### Sheets that contain zinc and their mean nearest-neighbour distance and band gap

The table lists mean nearest-neighbour distance and band gap for 18 sheets that contain zinc. All values were calculated with PBE+D3(BJ) in GPAW 26.7.0.

```
crystal,form,mean nearest-neighbour distance (Å),band gap (eV)
ZnSnTe2,"parallel, Te over a hollow",2.706,0.2
Zn2AsBr,2 layers,2.444,0.0
CaZnCl4,single layer,2.531,4.2
ZnGeBr6,single layer,2.527,1.5
ZnPbTeSe,2 layers,2.693,1.0
ZnSe,4 layers,2.514,1.8
ZnAl2P2I2,single layer,2.411,1.5
ZnAl2S4,"turned 180°, S over Al",2.281,0.0
ZnWO4,2 layers,1.855,3.4
Sc2ZnS4,single layer,2.393,0.0
ZnPbTe2,2 layers,2.759,0.9
ZnCdP2S6,single layer,2.163,2.2
MgZnCl4,2 layers,2.478,4.5
ZnPTe3,single layer,2.493,0.6
ZnIn2S4,single layer,2.424,0.0
Zn2PBr,4 layers,2.363,0.0
ZnSnSe2,4 layers,2.562,0.0
ZnCl2,4 layers,2.465,4.3
```

No clear trend links mean nearest-neighbour distance to band gap in this set. CaZnCl4 and ZnSe have nearly the same mean nearest-neighbour distance, 2.531 Å and 2.514 Å, but clearly different band gaps, 4.2 eV and 1.8 eV.